# Computed elastic constant C13, mean nearest-neighbour distance and elastic constant C12 of crystals of three elements

For 7 crystals of three elements, the elastic constant C13, mean nearest-neighbour distance and elastic constant C12 given below were calculated with MACE-MPA-0 using MACE.

```
crystal	structure	C13 (GPa)	mean nearest-neighbour distance (Å)	C12 (GPa)
NbRu3O8	R-3	238.3	2.0194	174.8
NiPdSi4	P4/mmm	121.7	2.3918	113.0
Al2GaCo3	P4/mmm	136.6	2.4751	137.2
Fe3PdPt	P4mm	153.9	2.6208	86.3
BeHg2Te3	P3m1	25.0	2.6652	30.8
Fe3Cu3Sb2	P-4m2	83.7	2.6778	96.3
Zr2ZnPt	P4mm	112.9	2.8236	105.7
```

Of all entries, Zr2ZnPt has the largest mean nearest-neighbour distance (2.8236 Å) and NbRu3O8 has the smallest (2.0194 Å). A higher elastic constant C13 tends to go with a smaller mean nearest-neighbour distance in this table. The tendency does not hold for Fe3PdPt and NiPdSi4. Although Fe3PdPt has the higher elastic constant C13, 153.9 GPa compared with 121.7 GPa, its mean nearest-neighbour distance of 2.6208 Å is larger than the 2.3918 Å of NiPdSi4. A second case of this kind involves Zr2ZnPt and BeHg2Te3. Here Zr2ZnPt has the higher elastic constant C13 (112.9 GPa versus 25.0 GPa), and still the mean nearest-neighbour distance of Zr2ZnPt, 2.8236 Å, is larger than that of BeHg2Te3, 2.6652 Å.